Calculated volume per atom, Drude plasma energy and phonon-limited resistivity at 300 K of crystals of two elements

This table covers 10 crystals of two elements. For each crystal it gives the volume per atom, Drude plasma energy and phonon-limited resistivity at 300 K. The values come from calculations with r2SCAN, run in the unnamed plane-wave code.

```
crystal  structure  volume per atom (Å³)  Drude plasma energy (eV)  resistivity from phonons at 300 K (μΩ cm)
TiAl          Pmma                16.019                     3.692                                         30
YMg      CsCl type                27.763                     4.171                                         31
LiZr     CsCl type                19.038                     4.174                                         41
AlIr     CsCl type                13.402                     4.330                                          3
YMg3         Fm-3m                24.450                     4.697                                         14
InP      rock salt                20.720                     6.217                                         51
AlAg2         Cmcm                16.441                     7.550                                          7
LiAg       WC type                16.256                     7.747                                          6
AlB2        P6/mmm                 8.450                     9.157                                          4
Al5Ag       P4/mmm                16.150                     9.580                                          5
```

No crystal in the table has a volume per atom above that of YMg, which is 27.763 Å³. None has a volume per atom below that of AlB2, which is 8.450 Å³. Crystals with a higher phonon-limited resistivity at 300 K mostly have a larger volume per atom as well. TiAl and AlAg2 go against this tendency. The phonon-limited resistivity at 300 K of TiAl is higher, at 30 μΩ cm against 7 μΩ cm. Yet its volume per atom is smaller, at 16.019 Å³ against 16.441 Å³. The mean volume per atom is 14.092 Å³ for the 5 crystals that contain aluminium. It is 21.645 Å³ for all other crystals.